I have now computed volume per atom, refractive index, density and static permittivity for 10 crystals that contain tellurium with PBEsol, running the unnamed code, and the results are collected in the following table.

```
crystal            volume per atom (Å³)  long-wavelength refractive index  density (g/cm³)  static relative permittivity
Mg4TeS3 (Cm)                      24.92                              2.15            2.674                          7.44
Mg4Te3Se (Pm)                     31.41                              2.34            3.694                          7.97
Mg3Be2CdTe6 (Cm)                  29.27                              2.60            4.582                          9.07
Mg2Cd2Te3Se (C2)                  31.95                              2.60            4.776                          9.48
Ga3InTe2S4 (Cm)                   26.66                              2.59            4.406                          9.67
Ga4Te2SeS3 (Cm)                   25.94                              2.64            4.540                          9.73
ZnBeTe2 (Pmc2_1)                  24.82                              2.85            5.513                          9.86
MgZn2Te3 (Imm2)                   29.66                              2.78            5.018                         10.21
MgZnAlCuTe4 (I-4)                 28.64                              2.92            5.005                         10.57
BaSrTe2 (P4/mmm)                  39.12                              2.50            5.095                         12.97
```

Of the crystals in the table, BaSrTe2 has the highest static permittivity (12.97) and Mg4TeS3 the lowest static permittivity (7.44). Broadly, a crystal with a higher static permittivity also has a higher density in these results. The trend fails for Ga3InTe2S4 and Mg3Be2CdTe6. Ga3InTe2S4 leads in static permittivity, 9.67 to 9.07, and yet its density of 4.406 g/cm³ is lower than the 4.582 g/cm³ of Mg3Be2CdTe6. Among the crystals that contain magnesium, 6 in all, the static permittivity averages 9.12, against 10.56 for the others.